**Crystals of space group P3m1 that contain oxygen: formation energy, Poisson's ratio and elastic constant C44**

Calculated values (PBEsol, Quantum ESPRESSO) of the formation energy, Poisson's ratio and elastic constant C44 for 6 crystals of space group P3m1 that contain oxygen follow.

| crystal | formation energy (eV/atom) | Poisson's ratio | C44 (GPa) |
|---|---|---|---|
| ScGa2InO6 | -2.1634 | 0.3564 | 75.9 |
| MgZnO2 | -2.0737 | 0.3551 | 42.8 |
| YAlO3 | -3.0864 | 0.3351 | 55.7 |
| MgHgO2 | -1.3988 | 0.4221 | 9.2 |
| MgBeO2 | -2.5527 | 0.3415 | 45.7 |
| MgZn2O3 | -1.8619 | 0.3642 | 34.9 |

Crystals with a higher Poisson's ratio mostly have a higher formation energy as well. The tendency fails for ScGa2InO6 and MgZnO2. Although ScGa2InO6 has the higher Poisson's ratio (0.3564 against 0.3551), its formation energy is lower (-2.1634 eV/atom against -2.0737 eV/atom). The highest Poisson's ratio in the table belongs to MgHgO2 (0.4221), the lowest to YAlO3 (0.3351).